Density of states near the Fermi level and mean nearest-neighbour distance across films that contain scandium

Using Quantum ESPRESSO and PBEsol, the density of states near the Fermi level and mean nearest-neighbour distance were calculated for 13 films that contain scandium, as listed in the table below.

```
crystal	crystal structure	film	DOS within 0.2 eV of the Fermi level (states/eV per atom)	mean nearest-neighbour distance (Å)
ScZrCu2(110)	P4/mmm	6.8 Å	1.141	2.69
ScSi(001)	Cmcm	10.9 Å	0.546	2.56
ScC(001)	rock salt	9.3 Å	0.766	2.29
ScAg(110)	CsCl type	4.8 Å	1.217	2.76
YSc2(11-20)	R-3m	8.4 Å	2.066	3.14
ScIn3(111)	Cu3Au type	5.1 Å	0.978	3.00
ScNbSi4(110)	F222	6.4 Å	0.678	2.47
ScTaPt2(010)	Amm2	8.7 Å	0.452	2.65
Sc2AlIn3N6(100)	–	10 Å, Al at the surface	0.215	2.11
Sc5Al2B14(11-20)	–	11 Å, Al at the surface	0.264	1.98
ScZn3(0001)	P6_3/mmc	8.6 Å	0.413	2.68
MgSc2V2Cd(100)	Cmmm	5.7 Å	1.115	2.67
MgScAl2(111)	–	8 Å, Al at the surface	0.915	3.00
```

YSc2(11-20) has the highest density of states near the Fermi level in the table, at 2.066 states/eV per atom, and Sc2AlIn3N6(100) the lowest, at 0.215 states/eV per atom. A higher density of states near the Fermi level tends to come with a larger mean nearest-neighbour distance in this table. It does not hold for ScC(001) and ScZn3(0001). Here the crystal with the higher density of states near the Fermi level, ScC(001) (0.766 states/eV per atom against 0.413 states/eV per atom), is also the one whose mean nearest-neighbour distance is smaller (2.29 Å against 2.68 Å). The same break in the trend shows up for ScZrCu2(110) and MgScAl2(111). Although ScZrCu2(110) has the higher density of states near the Fermi level of the two (1.141 states/eV per atom versus 0.915 states/eV per atom), its mean nearest-neighbour distance (2.69 Å) is smaller than that of MgScAl2(111) (3.00 Å). On average, the density of states near the Fermi level comes to 0.465 states/eV per atom for the 3 crystals that contain aluminium and to 0.937 states/eV per atom for the remaining ones.